## Density of states near the Fermi level and work function computed for films with (010) faces

We calculate the density of states near the Fermi level and work function of 13 films with (010) faces with PBE in CP2K, and the following table reports the results. The geometries rest on PBEsol, with which we relax each crystal before the calculations reported here.

| crystal | crystal structure | film | DOS within 0.2 eV of the Fermi level (states/eV per atom) | work function (eV) |
|---|---|---|---|---|
| IrRuGe2(010) | Pmn2_1 | 11.8 Å | 0.558 | 4.8 |
| TiVSi2(010) | Cmmm | 8.4 Å | 0.778 | 3.9 |
| TiSi2(010) | Fddd | 8.2 Å | 0.528 | 4.6 |
| CdCuGe(010) | Ima2 | 6.3 Å | 0.357 | 4.2 |
| Nb3V2N5(010) | Amm2 | 21.4 Å | 0.304 | 3.9 |
| Ti2CN(010) | Pmmn | 6.4 Å | 0.297 | 3.4 |
| NiPtGe2(010) | P2_1/m | 3.6 Å | 0.496 | 4.9 |
| TiIrO4(010) | Cmmm | 9.7 Å | 0.507 | 5.8 |
| ZrTiSi2(010) | Pmc2_1 | 10.3 Å | 0.693 | 3.8 |
| VWSi4(010) | Cmmm | 11.7 Å | 0.585 | 4.4 |
| Zr2GaBi(010) | Amm2 | 7.8 Å | 1.043 | 3.9 |
| CrCdTe2(010) | R3m | 8.9 Å | 0.265 | 4.6 |
| PdBi2(010) | C2/m | 6.4 Å | 0.552 | 4.2 |

In this table the density of states near the Fermi level and the work function show no clear relation.